# A table of band gaps for crystals of three elements

I calculated the band gaps of 7 crystals of three elements with G0W0@PBE. The program used was VASP. The results are collected in the table. A relaxation with PBE was done first. The calculations here use the resulting structures. The mean atomic mass is not a calculated result. It follows directly from the chemical formula.

| crystal | band gap (eV) | mean atomic mass (u) |
|---|---|---|
| Ga6AsP5 (Pmm2) | 1.967 | 54 |
| HfMoO5 (Pm) | 1.834 | 51 |
| AlIn2N3 (I-4m2) | 0.939 | 50 |
| HfTiO4 (Pc) | 4.641 | 48 |
| CaMgS2 (R-3m) | 4.482 | 32 |
| KAsF6 (R-3) | 9.725 | 29 |
| NaHO (Cmcm) | 5.620 | 13 |

KAsF6 has a band gap of 9.725 eV. This is the largest band gap in the table. AlIn2N3 has the smallest band gap, at 0.939 eV. When the mean atomic mass is higher, the band gap is usually smaller. One exception can be seen when Ga6AsP5 is compared with AlIn2N3. Ga6AsP5 has the higher mean atomic mass, 54 u against 50 u. But its band gap is larger, 1.967 eV against 0.939 eV.